Computed volume per atom and density for a set of elemental crystals

Using GPAW, we computed the volume per atom and density of 6 elemental crystals at the revPBE+D3 level. The results are listed in the table.

```
crystal  structure  volume per atom (Å³)  density (g/cm³)
Bi           Pm-3m                34.234           10.137
Sb           Pm-3m                29.440            6.868
In           Pm-3m                29.166            6.537
Te          P3_121                33.024            6.416
Se          P3_121                25.954            5.053
K              bcc                72.076            0.901
```

The density ranges from 0.901 g/cm³ for K to 10.137 g/cm³ for Bi. We find no evident connection between the density and the volume per atom for this set of crystals. For every crystal, the density equals the mean atomic mass divided by the volume per atom. Taking the mass in u and the volume in Å³, the quotient multiplied by 1.6605 is the density in g/cm³.